### The minimum direct gap, layer spacing and interlayer binding energy of sheets that contain sulfur

We look at 14 sheets that contain sulfur in this table. The columns hold the minimum direct gap, layer spacing and interlayer binding energy. Every value was calculated with VASP 6.6.1 using PBE+D3(BJ).

| crystal | form | minimum direct gap (eV) | layer spacing (Å) | binding energy of the two layers (J/m²) |
|---|---|---|---|---|
| WSeS | turned 180°, Se over a hollow | 1.192 | 6.32 | 0.502 |
| Al2SeS | parallel, Se over S | 2.510 | 8.57 | 0.190 |
| MoS2 | turned 180°, S over S | 1.794 | 6.64 | 0.340 |
| In2S3 | turned 180°, S over S | 1.031 | 9.64 | 0.204 |
| HfS2 | turned 180°, S over Hf | 2.023 | 5.86 | 0.355 |
| WS2 | turned 180°, S over W | 1.886 | 6.08 | 0.531 |
| ZrS2 | parallel, S over Zr | 1.651 | 5.89 | 0.340 |
| MoSeS | turned 180°, S over Se | 1.019 | 6.79 | 0.354 |
| BiSbTe2S | turned 180°, Te over Te | 0.842 | 10.78 | 0.241 |
| InS | turned 180°, S over In | 1.450 | 8.11 | 0.282 |
| PtS2 | parallel, S over Pt | 1.463 | 5.37 | 0.412 |
| BiSbS3 | parallel, S over S | 0.935 | 10.06 | 0.203 |
| WTeS | parallel, S over W | 0.594 | 6.43 | 0.599 |
| In2SeS | turned 180°, Se over S | 1.346 | 8.94 | 0.183 |

Now compare layer spacing and interlayer binding energy. Crystals with a larger layer spacing mostly have a lower interlayer binding energy. This is a tendency, not a strict rule. Here is a case that breaks the rule. WTeS has a layer spacing of 6.43 Å, HfS2 one of 5.86 Å. So the layer spacing is larger for WTeS. Its interlayer binding energy is 0.599 J/m², though, and that is higher than 0.355 J/m² for HfS2. Look at the 3 crystals that contain tungsten. On average their interlayer binding energy is 0.544 J/m². For all the others it is 0.282 J/m².